The formation energy, volume per atom and net spin moment per atom given here for 13 crystals that contain silicon are computed values. They come from PBE calculations carried out with VASP 6.6.1. The mean atomic mass is derived from the formula of each crystal. It is not an output of the calculations.

\begin{tabular}{lrrrrr}
\hline
crystal & structure & formation energy (eV/atom) & volume per atom (Å³) & mean atomic mass (u) & net moment per atom (μB) \\
\hline
Ta4CrSiGe2 & I4/mcm & -0.39 & 15.71 & 119 & 0.00 \\
Na6MnSi3P & P6\_3mc & 0.09 & 24.42 & 28 & 0.00 \\
VNiSi & Pnma & -0.59 & 12.21 & 46 & 0.00 \\
Ca3Zn2Ni2Si4 & P-3m1 & -0.30 & 19.71 & 44 & 0.00 \\
Y3Ni2Si3 & Cmcm & -0.84 & 18.25 & 59 & 0.00 \\
La2Ni3Si6 & Cmcm & -0.56 & 17.47 & 57 & 0.00 \\
Cd9Fe3Si & P6\_3/mmc & 0.04 & 18.53 & 93 & 0.00 \\
Na2CuSi2O6 & P2\_1/c & -2.13 & 13.49 & 24 & 0.09 \\
La4Ni6Rh6Si & Im-3m & -0.44 & 16.63 & 91 & 0.14 \\
Y4Fe9Si3Ge2 & R-3m & -0.42 & 15.06 & 60 & 0.23 \\
Mn2CrSiB & I4/mcm & -0.12 & 11.19 & 40 & 0.80 \\
Mn6ZnSi4 & R-3m & -0.15 & 12.44 & 46 & 0.93 \\
Mn5SiB2 & I4/mcm & -0.41 & 9.93 & 41 & 0.96 \\
\hline
\end{tabular}

Net spin moment per atom and volume per atom tend to move in opposite directions. Where the net spin moment per atom is larger, the volume per atom is usually smaller. The trend does not hold for La4Ni6Rh6Si and VNiSi. La4Ni6Rh6Si has a larger net spin moment per atom than VNiSi (0.14 μB and 0.00 μB). Its volume per atom of 16.63 Å³ is still larger than the 12.21 Å³ of VNiSi. The volume per atom of Na6MnSi3P is the largest in this set, at 24.42 Å³. At the other end, Mn5SiB2 has a volume per atom of 9.93 Å³.

These calculations say nothing about whether all the crystals can be made. A few of them exist only on paper.